Collected here are the elastic constant C13, shear modulus, elastic constant C11 and formation energy of 15 crystals that contain arsenic, as obtained from PBEsol calculations in VASP.

```
crystal	structure	C13 (GPa)	shear modulus (GPa)	C11 (GPa)	formation energy (eV/atom)
Mg4AsCl5	P-62m	13	10.9	45.7	-1.4608
CdAs2O6	P-31m	75	64.3	325.0	-1.3609
Li5HfAs2N	P4/mmm	19	50.5	135.4	-0.7981
Nb2V2Si4As3P	I4mm	82	110.3	367.1	-0.6070
Al3CuAs2Se2	P-4m2	57	33.3	127.9	-0.5091
AlGa4As5	I-4	50	42.4	118.1	-0.3375
GaInAs2	R3m	33	31.7	105.8	-0.2261
Al3GaBiAs3	R3m	32	31.2	107.1	-0.2181
AlB3AsP3	P3m1	45	90.9	243.6	-0.1694
In5Sb2As3	I-4m2	39	23.2	85.6	-0.1285
MgSiAs2	P3m1	35	10.9	63.8	-0.1093
In4Sb2AsP	P3m1	28	21.9	79.8	-0.0862
GaInBiAs	P-4m2	37	20.1	76.7	-0.0362
BiAs	R3m	31	27.0	114.5	-0.0232
AlB2As3	P3m1	48	70.7	196.8	0.0392
```

In most cases, a crystal with a higher shear modulus also has a higher elastic constant C11. An exception to the tendency is found in GaInAs2 and BiAs, where the shear modulus is higher for GaInAs2 (31.7 GPa versus 27.0 GPa) while the elastic constant C11 of GaInAs2 is lower (105.8 GPa versus 114.5 GPa). Averaged over the 3 crystals that contain phosphorus, the shear modulus is 74.4 GPa. For the remaining crystals the mean is 34.7 GPa. It should be kept in mind that such calculations say nothing about whether every one of these crystals can be made. Some exist only on paper.